Calculated maximum shift of a host atom and defect formation energy for point defects in crystals that contain copper

Here are 13 point defects in crystals that contain copper, and for each one we've got the maximum shift of a host atom and defect formation energy, computed with LDA using CP2K 2026.2.

| crystal | crystal structure | defect | max. shift of a host atom (Å) | defect formation energy (eV) |
|---|---|---|---|---|
| Mg3CuO4 | Pm-3m | O vacancy (next to 6 Mg), cell of 31 atoms | 0.05 | 7.11 |
| CaCuP | P6_3/mmc | Ca vacancy, cell of 23 atoms | 0.07 | 3.77 |
| Al2Cu | antifluorite | C interstitial, cell of 25 atoms | 0.43 | 3.06 |
| CuP2 | P2_1/c | P interstitial, cell of 25 atoms | 1.29 | 3.00 |
| CuI | zinc blende | I vacancy, cell of 31 atoms | 2.45 | 2.99 |
| CuAsS | Pnma | As interstitial, cell of 25 atoms | 1.62 | 2.33 |
| CdCu3S4 | P3m1 | Cu vacancy (site 2 of 3), cell of 31 atoms | 0.24 | 2.10 |
| CuAgHgSnTe4 | I-4 | Sn vacancy, cell of 31 atoms | 0.37 | 2.07 |
| GaCuSe2 | I-42d | Ga-on-Cu antisite, cell of 32 atoms | 0.12 | 1.59 |
| CuBiSCl2 | Cmcm | S interstitial, cell of 31 atoms | 1.10 | 1.03 |
| Cu2ZnSnS4 | I-42m | Cu vacancy, cell of 31 atoms | 0.09 | 0.86 |
| In2Cu2SeS3 | C2 | Se-on-S antisite (site 1 of 2), cell of 32 atoms | 0.16 | 0.47 |
| Cu3Sn | P6_3/mmc | Cu vacancy, cell of 23 atoms | 0.11 | 0.44 |

The largest maximum shift of a host atom in the table belongs to the I vacancy in CuI, at 2.45 Å, and the smallest to the O vacancy in Mg3CuO4, at 0.05 Å. If you try to line up maximum shift of a host atom against defect formation energy here, no pattern really shows up. The defect energies are for neutral defects, with atoms exchanged with the pure elements.